Calculation of maximum shift of a host atom and outward shift of the neighbours for point defects in crystals that contain sulfur

The table lists the maximum shift of a host atom and outward shift of the neighbours of 13 point defects in crystals that contain sulfur, as calculated at the PBE+D3(BJ) level with VASP 6.6.1.

```
crystal       crystal structure                                                                 defect  max. shift of a host atom (Å)  mean outward shift of neighbours (Å)
TiSnSeS3                     Pm                              S vacancy (site 1 of 3), cell of 23 atoms                           0.40                                   0.4
Hf2SeS3                    P3m1                             Hf vacancy (next to 6 S), cell of 23 atoms                           1.26                                   0.3
Ga2In2TeSeS2               P31m                             Ga vacancy (site 4 of 4), cell of 23 atoms                           0.63                                   0.2
ZrMoS4                    P-6m2                                    Zr-on-Mo antisite, cell of 24 atoms                           0.09                                   0.1
W2Mo2SeS7                    Cm                       Se-on-W antisite (next to 6 S), cell of 24 atoms                           0.12                                   0.1
Hf4TeSe6S                    Pm                             Se vacancy (site 1 of 6), cell of 23 atoms                           0.09                                   0.1
Pt2Se3S                    P3m1                                     Se-on-S antisite, cell of 24 atoms                           0.09                                   0.0
W3MoSe6S2                    Pm                              W vacancy (site 1 of 3), cell of 23 atoms                           0.46                                   0.0
TaPtSe2S2                 P-3m1                                            S vacancy, cell of 23 atoms                           0.04                                   0.0
TiVS4                     P-3m1  V vacancy, −2.4% biaxial strain in the (0001) plane, cell of 23 atoms                           0.07                                   0.0
TaMo3Te3S5                   Pm                      Ta-on-Te antisite (site 1 of 3), cell of 24 atoms                           0.29                                  -0.1
Ga4In4Se5S3                  Pm                   In vacancy (next to 1 Ga and 3 Se), cell of 31 atoms                           1.43                                  -0.4
Al2SeS                    P-6m2                   Al vacancy (next to 1 Al and 3 Se), cell of 31 atoms                           1.25                                  -0.7
```

The maximum shift of a host atom ranges from 0.04 Å for the S vacancy in TaPtSe2S2 to 1.43 Å for the In vacancy in Ga4In4Se5S3. For the crystals listed, the maximum shift of a host atom does not follow the outward shift of the neighbours in any evident way.